### The densities of states near the Fermi level of crystals that contain antimony

Using Quantum ESPRESSO at the PBE level, we obtain the densities of states near the Fermi level for 8 crystals that contain antimony. The table below summarizes them. Unlike the other columns, the mean atomic mass requires no calculation, since the formula determines it.

```
crystal            DOS within 0.2 eV of the Fermi level (states/eV per atom)  mean atomic mass (u)
GaInSbP (Pm)                                                           0.072                  84.3
AlGa3SbN3 (P3m1)                                                       0.153                  50.0
BSbN2 (Pmmn)                                                           0.280                  40.1
SrCu2Sb2 (P4/nmm)                                                      0.326                  91.6
InCuAuSb (P3m1)                                                        0.334                 124.3
In3Sb2N (Immm)                                                         0.345                 100.3
GaInSb2 (Cm)                                                           0.415                 107.0
AuGe2SbTe5 (P3m1)                                                      0.655                 122.4
```

For the density of states near the Fermi level, AuGe2SbTe5 marks the upper end of the table at 0.655 states/eV per atom, and GaInSbP marks the lower end at 0.072 states/eV per atom. The density of states near the Fermi level and the mean atomic mass largely move together: where the density of states near the Fermi level is higher, the mean atomic mass is usually higher too. BSbN2 and GaInSbP depart from the trend. With a density of states near the Fermi level of 0.280 states/eV per atom, BSbN2 exceeds GaInSbP (0.072 states/eV per atom), yet the mean atomic mass of BSbN2, 40.1 u, is lower than that of GaInSbP, 84.3 u. GaInSb2 and InCuAuSb form a further exception. GaInSb2 has the higher density of states near the Fermi level (0.415 states/eV per atom against 0.334 states/eV per atom), but its mean atomic mass of 107.0 u is lower than the 124.3 u of InCuAuSb.